**Point defects in crystals that contain tin, calculated maximum gap near the Fermi level and defect formation energy**

For 8 point defects in crystals that contain tin, GPAW calculations at the PBEsol level give the maximum gap near the Fermi level and defect formation energy shown below.

| crystal | crystal structure | defect | max. gap near the Fermi level (eV) | defect formation energy (eV) |
|---|---|---|---|---|
| Si2SnO6 | C2 | Sn vacancy, cell of 35 atoms | 2.3 | 12.215 |
| TiSn3O8 | Cmmm | Sn vacancy (site 1 of 2), cell of 23 atoms | 1.6 | 11.777 |
| Si2GeSnO8 | Cmm2 | O vacancy (next to 1 Ge, 1 O, 1 Si and 1 Sn), cell of 23 atoms | 2.4 | 3.991 |
| SiGeSnN4 | Pm | Sn vacancy (site 1 of 2), cell of 27 atoms | 0.7 | 3.744 |
| Si4SnC5 | P3m1 | Si-on-C antisite (site 4 of 5), cell of 40 atoms | 0.3 | 3.583 |
| KSnP | P6_3mc | K vacancy, cell of 23 atoms | 0.9 | 1.744 |
| SiGeSn2O8 | I-4 | Ge-on-Sn antisite (4-fold site), cell of 24 atoms | 1.3 | 1.110 |
| Si4Ge5Sn | Imm2 | Sn-on-Ge antisite (site 2 of 5), cell of 30 atoms | 0.2 | 0.291 |

The highest defect formation energy belongs to the Sn vacancy in Si2SnO6 (12.215 eV), the lowest to the Sn-on-Ge antisite in Si4Ge5Sn (0.291 eV). A higher defect formation energy tends to go with a larger maximum gap near the Fermi level.

Against this tendency, the defect formation energy of the Sn vacancy in SiGeSnN4 exceeds that of the Ge-on-Sn antisite in SiGeSn2O8 (3.744 eV against 1.110 eV), while its maximum gap near the Fermi level is smaller: 0.7 eV against 1.3 eV. The 4 crystals that contain germanium have a mean defect formation energy of 2.284 eV. The others average 7.330 eV. The energies given are for neutral defects and for atoms exchanged with the pure elements.